**Table: formation energy, band gap and mean nearest-neighbour distance of crystals that contain yttrium**

Here are formation energy, band gap and mean nearest-neighbour distance for 14 crystals that contain yttrium. None of these are measured. They were calculated with PBEsol in VASP 6.6.1.

| crystal | structure | formation energy (eV/atom) | band gap (eV) | mean nearest-neighbour distance (Å) |
|---|---|---|---|---|
| NaYPd10 | P6/mmm | -0.219 | 0.000 | 2.692 |
| YIn3N4 | Pmmm | -0.364 | 0.000 | 2.333 |
| LaYAl6 | P-6m2 | -0.438 | 0.000 | 2.848 |
| YGaInN3 | P3m1 | -0.571 | 1.197 | 2.269 |
| YInMoSnS8 | I-4m2 | -0.588 | 0.000 | 2.359 |
| Y3AlGa2In2N8 | C222 | -0.742 | 0.850 | 2.160 |
| Y3Al2GaIn2N8 | Cm | -0.882 | 1.258 | 2.175 |
| YSc2Ga3N6 | P3m1 | -1.029 | 0.694 | 2.191 |
| Y3Al2InN6 | P31m | -1.188 | 1.188 | 2.021 |
| La3YN4 | Pm-3m | -1.475 | 0.000 | 2.579 |
| Y2CuAgO4 | P-3m1 | -2.399 | 2.211 | 2.005 |
| YInO3 | R32 | -2.627 | 2.599 | 2.177 |
| Y2HfTiO7 | Imma | -3.573 | 2.915 | 2.042 |
| Y2O3 | Ia-3 | -3.701 | 4.110 | 2.240 |

Crystals with a higher formation energy mostly have a smaller band gap. Compare YGaInN3 with La3YN4. YGaInN3 has the higher formation energy: -0.571 eV/atom against -1.475 eV/atom. Its band gap is larger, though: 1.197 eV against 0.000 eV.